The following table gives the density of states near the Fermi level and maximum atomic spin moment of 7 point defects in crystals that contain palladium, as calculated in VASP with PBE. Structural relaxation was done in advance with PBEsol, and these calculations start from the relaxed structures.

```
crystal      crystal structure                                         defect  DOS within 0.4 eV of the Fermi level (states/eV per atom)  max. spin moment of an atom (μB)
FePd                      R-3m                                       12.5% Ni                                                        0.9                               2.8
Fe3Ni5PdPt3               Pmmm                                         20% Cu                                                        0.9                               3.1
CoNiPd2                   Pmm2                                         25% Fe                                                        1.1                               3.0
Ni2Pd2SiGe3                 Pm  25% Mn, +3% biaxial strain in the (001) plane                                                        0.4                               2.3
Fe6Co3Ni2Pd               Cmmm                                       16.7% Ru                                                        1.1                               2.6
FePdPb4                   I422                                         25% Cu                                                        0.6                               2.5
LiMnPd2                Heusler                   Li vacancy, cell of 31 atoms                                                        0.3                               3.8
```

The maximum atomic spin moment ranges from 2.3 μB for Ni2Pd2SiGe3 with 25% Mn to 3.8 μB for the Li vacancy in LiMnPd2. In this table, the maximum atomic spin moment and the density of states near the Fermi level show no clear relation to each other.